Young's modulus and mean nearest-neighbour distance of crystals that contain tin

The table below lists the Young's modulus and mean nearest-neighbour distance of 15 crystals that contain tin, all calculated with PET-MAD-S 1.6 in UPET.

| crystal | Young's modulus (GPa) | mean nearest-neighbour distance (Å) |
|---|---|---|
| Si3GeSn2N8 (R3m) | 386.32 | 1.9171 |
| Sc3SnC (Pm-3m) | 178.66 | 2.4478 |
| Si3Ge4Sn3 (Cm) | 87.22 | 2.5000 |
| BeHgSn2As4 (I-4) | 80.50 | 2.4199 |
| SiSn (wurtzite) | 76.46 | 2.6090 |
| InAuPtSn (P3m1) | 74.09 | 2.7454 |
| SiGe2Sn3 (Cm) | 69.85 | 2.5407 |
| Mg2GeSnAs4 (I-4) | 65.21 | 2.5119 |
| PtSn2 (fluorite) | 61.87 | 2.8055 |
| Hf2Sn2TeSe2S5 (P1) | 59.06 | 2.5989 |
| Sn4Te3Se (Pm-3m) | 54.18 | 3.1532 |
| Cu2AgSn3 (R-3c) | 52.81 | 2.6188 |
| Ba4CdSnAs4 (Cm) | 46.95 | 2.9427 |
| Ge2SnPb3 (P3m1) | 45.41 | 2.7728 |
| CuAgSn (I4/mmm) | 40.68 | 2.7176 |

Si3GeSn2N8 has the highest Young's modulus in the table, at 386.32 GPa, and CuAgSn has the lowest Young's modulus, at 40.68 GPa. A smaller mean nearest-neighbour distance is usually found in the crystals with a higher Young's modulus, although not in every case. The tendency does not hold for InAuPtSn and Hf2Sn2TeSe2S5. The Young's modulus of InAuPtSn is higher, 74.09 GPa compared with 59.06 GPa, but its mean nearest-neighbour distance, 2.7454 Å, is larger than that of Hf2Sn2TeSe2S5, 2.5989 Å.